Computed electron mean free path at 300 K, electron–phonon coupling constant and density of selected crystals that contain nitrogen

This table covers 10 crystals that contain nitrogen. For each of them it gives the electron mean free path at 300 K, electron–phonon coupling constant and density. The values come from r2SCAN calculations run in the unnamed plane-wave code.

| crystal | structure | electron mean free path at 300 K (nm) | electron–phonon coupling λ | density (g/cm³) |
|---|---|---|---|---|
| Hf3TiN4 | Pmmm | 3.35 | 0.97 | 11.902 |
| ZrNb3N4 | Pmm2 | 5.03 | 0.43 | 8.059 |
| Nb2AlN | P6_3/mmc | 7.31 | 0.34 | 6.754 |
| TaWMo2N4 | Pmm2 | 2.72 | 1.10 | 12.367 |
| TaVN | P3m1 | 5.61 | 0.46 | 11.367 |
| NbW2CN2 | P-6m2 | 8.44 | 0.42 | 13.258 |
| HfTi2N3 | P-3m1 | 3.63 | 0.79 | 8.548 |
| Hf3CuN4 | Pm-3m | 6.64 | 0.42 | 12.135 |
| Nb2Mo3N5 | P-6m2 | 2.25 | 1.19 | 8.689 |
| Zr2CN | Pnnm | 4.37 | 0.61 | 6.882 |

- The highest density in the table belongs to NbW2CN2, with 13.258 g/cm³. The lowest belongs to Nb2AlN, with 6.754 g/cm³.
- No clear tendency links the density to the electron–phonon coupling constant here.
- HfTi2N3 and Nb2Mo3N5 have nearly the same density, 8.548 g/cm³ and 8.689 g/cm³. Their electron–phonon coupling constants differ clearly, 0.79 against 1.19.